# A look at effective electron mass and ionisation energy in single layers

What follows are the calculated effective electron mass and ionisation energy of 9 single layers. The method was PBE+D3(BJ), and the program was GPAW 26.7.0. Before these calculations, the structures had already been relaxed with PBE.

```
crystal   electron mass (mₑ)  ionisation energy (eV)
Bi2Te3                 0.092                     5.4
Sb2Te2Se               0.099                     5.0
BiSbTe3                0.100                     5.0
Bi2Te2S                0.109                     5.7
BiSbSe3                0.125                     5.4
Bi4Te3S3               0.130                     5.6
Bi4TeS5                0.142                     6.3
Bi2S3                  0.152                     6.4
BiSbS3                 0.184                     5.8
```

There is a clear tendency here. The ionisation energy is usually higher when the effective electron mass is larger. BiSbTe3 and Bi2Te3 go against this tendency. BiSbTe3 has the larger effective electron mass, 0.100 mₑ against 0.092 mₑ. Yet its ionisation energy is lower, 5.0 eV against 5.4 eV. The effective electron mass spans a range from 0.092 mₑ for Bi2Te3 to 0.184 mₑ for BiSbS3.